### Lattice parameter c, lattice parameter b, density and effective hole mass across a set of crystals of space group Pmmm

Here we collect 6 crystals of space group Pmmm and list their lattice parameter c, lattice parameter b, density and effective hole mass. All values were calculated with LDA+U, using SIESTA 5.4.2.

| crystal | c (Å) | b (Å) | density (g/cm³) | hole mass (mₑ) |
|---|---|---|---|---|
| SrCaTiSnO6 | 5.5752 | 5.562 | 5.3 | 1.08 |
| SnSiO4 | 6.4316 | 6.318 | 5.8 | 1.60 |
| ZrHfTi6O16 | 6.5624 | 6.513 | 5.2 | 1.94 |
| TiSiO4 | 6.2440 | 6.208 | 4.3 | 1.79 |
| TiSi2SnO8 | 6.3600 | 6.283 | 5.1 | 1.66 |
| SrTiSnPbO6 | 5.6227 | 5.608 | 7.4 | 0.59 |

If we sort the table by effective hole mass, ZrHfTi6O16 comes out on top with 1.94 mₑ and SrTiSnPbO6 at the bottom with 0.59 mₑ. A larger effective hole mass usually goes with a lower density in this table. This is a tendency, and it has exceptions. The tendency does not hold everywhere. Take SnSiO4 and SrCaTiSnO6: SnSiO4 has the larger effective hole mass, 1.60 mₑ against 1.08 mₑ, but its density of 5.8 g/cm³ is higher than the 5.3 g/cm³ of SrCaTiSnO6. The 3 crystals that contain silicon have a mean effective hole mass of 1.68 mₑ. For the others the mean is 1.20 mₑ.